We calculated the effective electron mass and minimum direct gap of 10 crystals that contain strontium with PBE, using CP2K 2026.2, and collect the results here. The structures used here come from an earlier relaxation with PBEsol. Note that the mean atomic mass comes from the formula alone, not from the calculations.

| crystal | structure | electron mass (mₑ) | minimum direct gap (eV) | mean atomic mass (u) |
|---|---|---|---|---|
| NaSr2ClO6 | Fm-3m | 0.5 | 1.095 | 32.97 |
| SrTiO3 | P6_3/mmc | 0.6 | 1.811 | 36.70 |
| SrCaTiSnO6 | P4mm | 0.7 | 2.403 | 39.03 |
| SrTi2SnO6 | Fm-3m | 0.6 | 1.567 | 39.81 |
| Sr2NbSbO6 | Amm2 | 1.8 | 2.709 | 48.59 |
| SrWO4 | I4_1/a | 3.0 | 4.426 | 55.91 |
| Sr3ZrHf2O9 | P-3m1 | 0.5 | 3.862 | 57.00 |
| Sr2NbInS6 | Pmm2 | 0.7 | 1.154 | 57.53 |
| BaSrHf2O6 | I-42m | 0.6 | 3.971 | 67.79 |
| SrWSe4 | I4_1/a | 0.8 | 0.678 | 97.89 |

Of all the crystals listed, SrWO4 has the largest minimum direct gap (4.426 eV) and SrWSe4 the smallest (0.678 eV). Knowing the effective electron mass of a crystal here tells you little about its minimum direct gap.